### Crystals that contain tin and their density and volume per atom

For 10 crystals that contain tin, the table gives the density and volume per atom. These values come from calculations with vdW-DF-cx, carried out in SIESTA. The mean atomic mass in the table is taken from the formula rather than from the calculations.

```json
[
  {"crystal": "Sn3N4 (Fd-3m)", "density (g/cm³)": 7.1, "mean atomic mass (u)": 59, "volume per atom (Å³)": 13.81},
  {"crystal": "HfSnPb2O6 (Pmm2)", "density (g/cm³)": 9.5, "mean atomic mass (u)": 81, "volume per atom (Å³)": 14.19},
  {"crystal": "ZrSnPb2O6 (Pmm2)", "density (g/cm³)": 8.3, "mean atomic mass (u)": 72, "volume per atom (Å³)": 14.37},
  {"crystal": "CuSn3O4 (P4mm)", "density (g/cm³)": 6.1, "mean atomic mass (u)": 60, "volume per atom (Å³)": 16.36},
  {"crystal": "CdSnO2 (P2_1/m)", "density (g/cm³)": 6.4, "mean atomic mass (u)": 66, "volume per atom (Å³)": 17.06},
  {"crystal": "NbRhSn (half-Heusler)", "density (g/cm³)": 8.9, "mean atomic mass (u)": 105, "volume per atom (Å³)": 19.52},
  {"crystal": "Cu3AuSn4 (Pmma)", "density (g/cm³)": 8.9, "mean atomic mass (u)": 108, "volume per atom (Å³)": 20.05},
  {"crystal": "HgSnPb3S5 (I4mm)", "density (g/cm³)": 7.3, "mean atomic mass (u)": 110, "volume per atom (Å³)": 25.08},
  {"crystal": "SiSn3 (I-42d)", "density (g/cm³)": 6.4, "mean atomic mass (u)": 96, "volume per atom (Å³)": 25.11},
  {"crystal": "Sn3S2 (P2_1/m)", "density (g/cm³)": 5.3, "mean atomic mass (u)": 84, "volume per atom (Å³)": 26.42}
]
```

- The volume per atom and the mean atomic mass tend to move together. A larger volume per atom usually comes with a higher mean atomic mass, but not in every case.
- One exception is Sn3S2 compared with Cu3AuSn4. Although the volume per atom of Sn3S2 is larger, at 26.42 Å³ against 20.05 Å³, its mean atomic mass of 84 u is lower than the 108 u of Cu3AuSn4.
- Among the crystals, 4 contain oxygen. Their mean volume per atom is 15.49 Å³, whereas that of the others is 21.66 Å³.
- The largest volume per atom in the table belongs to Sn3S2, at 26.42 Å³, and the smallest to Sn3N4, at 13.81 Å³.